### Formation energy, longitudinal speed of sound and Young's modulus in crystals of four elements from calculations

The table below gives the formation energy, longitudinal speed of sound and Young's modulus for 11 crystals of four elements. All numbers come from SevenNet-0+D3(BJ) calculations run in SevenNet.

```
crystal              formation energy (eV/atom)  longitudinal speed of sound (km/s)  Young's modulus (GPa)
YScInN3 (Cmcm)                            -1.28                               6.897                    225
HfSiN2O (Cc)                              -1.93                               5.894                    123
HfTi2SiO8 (C2/m)                          -3.09                               7.880                    277
SrZr2PbO6 (Cmmm)                          -2.93                               6.258                    205
Y2Cu3BiO6 (C2/m)                          -1.90                               4.923                     57
La3GdPt4Bi4 (P-43m)                       -1.02                               3.261                     72
ScTaSi2O8 (I-4m2)                         -3.03                               8.055                    255
LaYZr2O7 (Imma)                           -3.53                               6.851                    202
AlGaInN3 (Cc)                             -0.72                               7.088                    215
Zr2SiSnO8 (Cmm2)                          -2.73                               7.849                    245
NaLiTa2O6 (Pmm2)                          -2.70                               6.410                    195
```

The longitudinal speed of sound ranges from 3.261 km/s for La3GdPt4Bi4 to 8.055 km/s for ScTaSi2O8. When the Young's modulus is higher, the longitudinal speed of sound is usually higher too.

The trend does not hold for YScInN3 and AlGaInN3. YScInN3 has a Young's modulus of 225 GPa, while AlGaInN3 has 215 GPa. However, YScInN3 has a longitudinal speed of sound of 6.897 km/s, which is lower than the 7.088 km/s of AlGaInN3. The mean longitudinal speed of sound differs between two groups. It is 7.420 km/s for the 4 crystals that contain silicon. It is 5.955 km/s for the others.